# Films that contain molybdenum, calculated work function and density of states near the Fermi level

Calculated values of work function and density of states near the Fermi level are given below for 19 films that contain molybdenum. All calculations used PBE and were run in PySCF 2.15.1. Structural relaxation was carried out separately, with PBEsol, prior to these calculations.

| crystal | crystal structure | film | work function (eV) | DOS within 0.2 eV of the Fermi level (states/eV per atom) |
|---|---|---|---|---|
| TaMo(100) | Cmmm | 6.4 Å | 3.88 | 1.73 |
| WMo5(100) | P2/m | 5.4 Å | 3.48 | 1.20 |
| RuMo(11-20) | WC type | 8.2 Å | 4.25 | 1.01 |
| Nb2Mo9(111) | – | 10 Å, Nb at the surface | 3.61 | 1.00 |
| Ag2Mo9(111) | – | 10 Å, Ag at the surface | 4.11 | 0.90 |
| HfMoSi(100) | Pnma | 3.5 Å | 3.39 | 0.88 |
| WMo(010) | Cmmm | 8.9 Å | 4.84 | 0.80 |
| Nb2WMo2(0001) | R-3m | 13.8 Å | 3.97 | 0.76 |
| MoSiAs(001) | – | 8 Å, As at the surface | 4.69 | 0.69 |
| MoGe2(001) | I4/mmm | 8.2 Å | 4.54 | 0.69 |
| W2Mo9(111) | – | 10 Å, W at the surface | 4.24 | 0.68 |
| Mo5Ge2C3(11-20) | – | 7 Å, Ge at the surface | 4.68 | 0.60 |
| Mo5Si2C3(11-20) | – | 7 Å, Si at the surface | 4.95 | 0.59 |
| MoP2(010) | Cmc2_1 | 5.6 Å | 5.02 | 0.57 |
| Mo5P2C3(11-20) | – | 7 Å, P at the surface | 4.64 | 0.55 |
| WMo2Si6(001) | Immm | 9.6 Å | 4.89 | 0.50 |
| MoC(11-20) | – | 7 Å, C at the surface | 4.26 | 0.45 |
| MoP(11-20) | WC type | 4.8 Å | 4.83 | 0.41 |
| WMoSi4(100) | C2/m | 11.7 Å | 4.58 | 0.40 |

A higher density of states near the Fermi level tends to go with a smaller work function, although not in every case. Compare WMo(010) with MoC(11-20): density of states near the Fermi level 0.80 states/eV per atom against 0.45 states/eV per atom, work function 4.84 eV against 4.26 eV. Here the higher density of states near the Fermi level comes with a larger work function, contrary to the tendency. Mo5Si2C3(11-20) and WMoSi4(100) are a further exception: Mo5Si2C3(11-20) has the higher density of states near the Fermi level (0.59 states/eV per atom against 0.40 states/eV per atom), yet its work function, at 4.95 eV, is larger than that of WMoSi4(100) at 4.58 eV. Splitting the table, the 3 crystals that contain phosphorus give a mean work function of 4.83 eV and the others 4.27 eV. The largest work function belongs to MoP2(010) (5.02 eV) and the smallest to HfMoSi(100) (3.39 eV).